### Crystals of two elements: minimum direct gaps

I calculated the minimum direct gaps of 10 crystals of two elements with PBEsol+D3(BJ) in VASP 6.6.1, and the table below lists the results. The crystal structures had been relaxed with HSE06+D3 before these calculations. The mean atomic mass is not a result of the calculations. It follows from the formula.

| crystal | structure | mean atomic mass (u) | minimum direct gap (eV) |
|---|---|---|---|
| SnS2 | R-3m | 60.94 | 1.677 |
| Te2C | Pnma | 89.07 | 1.220 |
| GeF4 | C2/c | 29.72 | 5.850 |
| Sb2S3 | Pnma | 67.94 | 1.311 |
| InSe | P6_3/mmc | 96.90 | 0.394 |
| PbF4 | C2/c | 56.64 | 1.082 |
| CF4 | C2/c | 17.60 | 9.427 |
| CO2 | Pnma | 14.67 | 6.643 |
| Se2C | Pnma | 56.65 | 2.538 |
| SiF4 | C2/c | 20.82 | 7.902 |

CF4 has the largest minimum direct gap in the table (9.427 eV), and InSe has the smallest minimum direct gap (0.394 eV). As a rough rule, a higher mean atomic mass comes with a smaller minimum direct gap in these crystals. SnS2 and PbF4 do not fit the trend: mean atomic mass 60.94 u against 56.64 u, yet minimum direct gap 1.677 eV against 1.082 eV, so the minimum direct gap of SnS2 is larger. Going down the group in the series CF4 9.427 eV, SiF4 7.902 eV, GeF4 5.850 eV, the minimum direct gap falls at each step. Taking only the 4 crystals that contain fluorine, I get a mean minimum direct gap of 6.065 eV. The others give 2.297 eV.